## Substitution energy and change in volume per atom of point defects in crystals that contain yttrium

Here we look at 10 point defects in crystals that contain yttrium. For each one, the substitution energy and change in volume per atom were calculated with PET-OMat-S, using UPET.

| crystal | crystal structure | defect | substitution energy (eV) | change in volume (%) |
|---|---|---|---|---|
| Y3Ti3Al2C2 | P4mm | In-doped, cell of 30 atoms | −0.19 | 0.6 |
| Y3Ge5 | P-62c | Lu-doped, cell of 32 atoms | 0.33 | −0.4 |
| Y2ScGaN4 | R3m | Pb-doped, cell of 32 atoms | 2.55 | 2.8 |
| YSc4N5 | R-3m | Si-doped, cell of 30 atoms | 5.92 | 4.4 |
| YSc2N3 | C2/m | Ti-doped, cell of 24 atoms | 0.47 | −1.7 |
| LaY2AlO6 | R3 | Bi-doped, cell of 30 atoms | 6.12 | 0.9 |
| YSc2AlN4 | P2/m | Ga-doped, cell of 32 atoms | 1.77 | 1.0 |
| YTaW4 | F-43m | Zr-doped, cell of 24 atoms | −0.47 | 0.8 |
| Y3Sc4N7 | R3m | Zr-doped, cell of 42 atoms | −0.87 | −1.1 |
| YNi2B2C | I4/mmm | La-doped, cell of 30 atoms | 0.62 | 1.6 |

There is a tendency here: the larger the change in volume per atom, the higher the substitution energy. It does not hold for every pair. Not every pair follows this. The substitution energy of Zr-doped YTaW4 (−0.47 eV) is lower than that of Ti-doped YSc2N3 (0.47 eV), even though Zr-doped YTaW4 has a larger change in volume per atom, 0.8 % against −1.7 %. The change in volume per atom ranges from −1.7 % for Ti-doped YSc2N3 up to 4.4 % for Si-doped YSc4N5.